We calculated the formation energy and density of states near the Fermi level of 15 crystals of space group R-3m that contain tin with PBEsol in VASP 6.6.1 and list the results below.

| crystal | formation energy (eV/atom) | DOS within 0.2 eV of the Fermi level (states/eV per atom) |
|---|---|---|
| Co6HgSn | 0.2502 | 1.44 |
| Co3Au3Sn2 | 0.1329 | 0.91 |
| Co3Cu3Sn2 | 0.0806 | 1.06 |
| CuAgSn | 0.0575 | 0.31 |
| Co3Sn2Te2 | -0.0179 | 0.78 |
| InCuSn | -0.0324 | 0.38 |
| MgSn2Bi2 | -0.0375 | 0.36 |
| Ni3Au3Sn2 | -0.0773 | 0.46 |
| Fe6SiSn | -0.1537 | 0.73 |
| InAuSn | -0.2111 | 0.37 |
| MgSn2As2 | -0.2490 | 0.26 |
| Au3Pd3Sn2 | -0.2740 | 0.38 |
| HgSnSe2 | -0.2838 | 0.39 |
| Cd4SnSe3S2 | -0.4872 | 0.13 |
| Zn4SnS5 | -0.5115 | 0.13 |

No crystal in the table exceeds Co6HgSn in formation energy, at 0.2502 eV/atom, and none falls below Zn4SnS5, at -0.5115 eV/atom. Crystals with a higher density of states near the Fermi level tend to have a higher formation energy as well. Compared with CuAgSn, Fe6SiSn has a higher density of states near the Fermi level (0.73 states/eV per atom against 0.31 states/eV per atom) but a lower formation energy (-0.1537 eV/atom against 0.0575 eV/atom), contrary to the trend. The same irregularity appears for HgSnSe2 relative to MgSn2Bi2: a higher density of states near the Fermi level of 0.39 states/eV per atom, compared with 0.36 states/eV per atom, goes with a lower formation energy of -0.2838 eV/atom, compared with -0.0375 eV/atom. The 4 crystals that contain cobalt have a mean formation energy of 0.1114 eV/atom, the others one of -0.2055 eV/atom.